## Volume per atom, elastic constant C11 and minimum optical phonon frequency for a set of crystals of space group R3m

For 11 crystals of space group R3m, we collect here the volume per atom, elastic constant C11 and minimum optical phonon frequency as obtained from PBEsol+D3(BJ) calculations carried out in SIESTA.

| crystal | volume per atom (Å³) | C11 (GPa) | min. optical phonon at Γ (cm⁻¹) |
|---|---|---|---|
| In2SeS | 26.7 | 73 | 42 |
| MgHg3Se2S2 | 26.0 | 79 | 11 |
| Al2SbAs | 25.6 | 116 | 53 |
| MgCd3Se2S2 | 25.4 | 85 | 26 |
| AlHgAsSe | 25.0 | 99 | 33 |
| Mg4CdTeS4 | 24.5 | 78 | 15 |
| GaInS2 | 22.5 | 97 | 57 |
| ZnAlAsSe | 22.4 | 120 | 56 |
| Al2SeS | 22.3 | 105 | 71 |
| AlGaPN | 14.9 | 192 | 112 |
| MgGeN2 | 12.0 | 256 | 143 |

A higher minimum optical phonon frequency generally goes along with a higher elastic constant C11 in this set. Among the departures from this tendency is In2SeS. Its minimum optical phonon frequency of 42 cm⁻¹ exceeds the 11 cm⁻¹ of MgHg3Se2S2, whereas its elastic constant C11 (73 GPa) is lower than the 79 GPa found for MgHg3Se2S2. Likewise, GaInS2 has a higher minimum optical phonon frequency than Al2SbAs (57 cm⁻¹ and 53 cm⁻¹, respectively), but the elastic constant C11 of GaInS2 is lower: 97 GPa, compared with 116 GPa for Al2SbAs.